### Work function and density of states near the Fermi level of films with (010) faces

The table lists the work function and density of states near the Fermi level of 18 films with (010) faces. All values were calculated with LDA in SIESTA. Before these calculations, the structures were relaxed with PBE.

```
crystal          crystal structure                   film  work function (eV)  DOS within 0.2 eV of the Fermi level (states/eV per atom)
Fe2CoPt(010)                  Immm                  6.4 Å               5.122                                                      1.117
VBiN2F2(010)                  Cmmm                 11.3 Å               5.007                                                      0.603
MnZnPd4(010)                P2_1/m                  4.1 Å               4.868                                                      0.429
W2Si2GeC(010)                    –  8 Å, C at the surface               4.840                                                      0.700
W5Mo(010)                     Cmmm                  9.0 Å               4.777                                                      0.733
ZrTiSi4(010)                  Amm2                  3.6 Å               4.539                                                      1.021
Ni2SiGe(010)                Pmc2_1                  5.7 Å               4.492                                                      0.661
Ta2NbCN2(010)                 Amm2                  4.6 Å               4.403                                                      0.982
Fe2CoNi(010)                    Cm                  5.0 Å               4.202                                                      1.198
TaNbCN(010)                     Cm                  4.5 Å               4.004                                                      0.687
HfWO4(010)                    Cmmm                  7.0 Å               3.970                                                      0.712
HfTiGe2(010)                  Amm2                  7.7 Å               3.869                                                      0.784
CaZrGa2Pb2(010)               Amm2                  6.5 Å               3.801                                                      0.569
TiNbB2(010)                   Amm2                  6.6 Å               3.742                                                      0.793
LiZrNbCu(010)                 Pmm2                 19.5 Å               3.692                                                      0.903
ZrTiN(010)                    Cmmm                 15.4 Å               2.875                                                      0.822
ZrHfWN3(010)                  Imm2                  4.5 Å               2.858                                                      0.306
Zr2HfCN2(010)                 Imm2                  9.2 Å               2.686                                                      0.207
```

The work function ranges from 2.686 eV for Zr2HfCN2(010) to 5.122 eV for Fe2CoPt(010). Knowing the work function does not help to predict the density of states near the Fermi level in this set. Compare ZrTiN(010) (work function 2.875 eV) with ZrHfWN3(010) (work function 2.858 eV). The work function is nearly the same. The density of states near the Fermi level is not: 0.822 states/eV per atom against 0.306 states/eV per atom.